Using Quantum ESPRESSO and the PBEsol method, we computed the change in volume per atom, maximum gap near the Fermi level and distance to the site's neighbours for 8 point defects in crystals that contain yttrium, and the table gathers them in one place.

```
crystal,crystal structure,defect,change in volume (%),max. gap near the Fermi level (eV),mean distance to neighbours (Å)
YSc3InN5,I4mm,"Mg-doped, cell of 50 atoms",-1.30,0.297,2.293
Y3Sc2InN6,P3m1,"Hf-doped, cell of 36 atoms",0.01,0.349,2.239
YSc2InN4,Pmm2,"6.25% C, +2% biaxial strain in the (001) plane",0.24,0.364,2.348
Y2Sc5InN8,Cmmm,16.7% Zr,-1.10,0.412,2.217
YGaN2,P-4m2,"Sc-doped, cell of 32 atoms",-1.52,0.593,2.080
YAlIn2N4,Pm,"Zn-doped, cell of 32 atoms",-2.31,0.923,2.087
YGa3N4,P-43m,"Zn-doped, cell of 32 atoms",-2.79,1.416,2.004
YAlO3,R32,8.33% N,1.07,2.842,2.095
```

As a rule of thumb, the maximum gap near the Fermi level runs against the distance to the site's neighbours here. A crystal whose distance to the site's neighbours is larger mostly has a maximum gap near the Fermi level that is smaller. The tendency does not hold everywhere. Compared with Sc-doped YGaN2, YAlO3 with 8.33% N has a larger distance to the site's neighbours (2.095 Å against 2.080 Å) but a larger maximum gap near the Fermi level (2.842 eV against 0.593 eV).

Of all the crystals in the table, YAlO3 with 8.33% N has the largest maximum gap near the Fermi level, at 2.842 eV, and Mg-doped YSc3InN5 has the smallest, at 0.297 eV. Of the crystals in the table, 5 contain indium. Their mean maximum gap near the Fermi level is 0.469 eV, against 1.617 eV for the others.